### Computed volume per atom and density for a set of crystals of three elements

For 10 crystals of three elements, the volume per atom and density were computed with r2SCAN using VASP, and the results are collected in the following table.

| crystal | structure | volume per atom (Å³) | density (g/cm³) |
|---|---|---|---|
| InAgPt6 | P4/mmm | 15.96 | 18.12 |
| TaW2N3 | Cm | 10.43 | 15.67 |
| AuHgPd2 | Heusler | 16.97 | 14.93 |
| AlRu2W | Heusler | 14.06 | 12.20 |
| NbMoN2 | Imm2 | 10.47 | 8.60 |
| ZnSnN2 | R-3m | 11.23 | 7.84 |
| LaPd2P2 | I4/mmm | 17.63 | 7.79 |
| SrPd2As2 | I4/mmm | 19.94 | 7.50 |
| ZnSnS2 | P-4m2 | 25.63 | 4.02 |
| MgSnP2 | R3m | 25.04 | 3.40 |

Of the crystals listed, ZnSnS2 has the largest volume per atom, 25.63 Å³, and TaW2N3 has the smallest volume per atom, 10.43 Å³. The volumes per atom roughly run against the densities, with the smaller volumes per atom found mostly among the crystals of higher density. Compare InAgPt6 and NbMoN2: the density is higher for InAgPt6 (18.12 g/cm³ against 8.60 g/cm³), whereas the volume per atom of InAgPt6 is larger (15.96 Å³ against 10.47 Å³). This does not follow the tendency. InAgPt6 is denser than NbMoN2 despite a larger volume per atom. This follows from the heavier atoms of InAgPt6, with a mean atomic mass of 174.15 u against 54.22 u. AuHgPd2 and ZnSnN2 likewise depart from the tendency. The density of AuHgPd2 is higher (14.93 g/cm³ versus 7.84 g/cm³), but its volume per atom of 16.97 Å³ is larger than the 11.23 Å³ obtained for ZnSnN2. Although AuHgPd2 has the larger volume per atom, it is the denser of the two, because its atoms are heavier on average: 152.60 u against 53.03 u for ZnSnN2.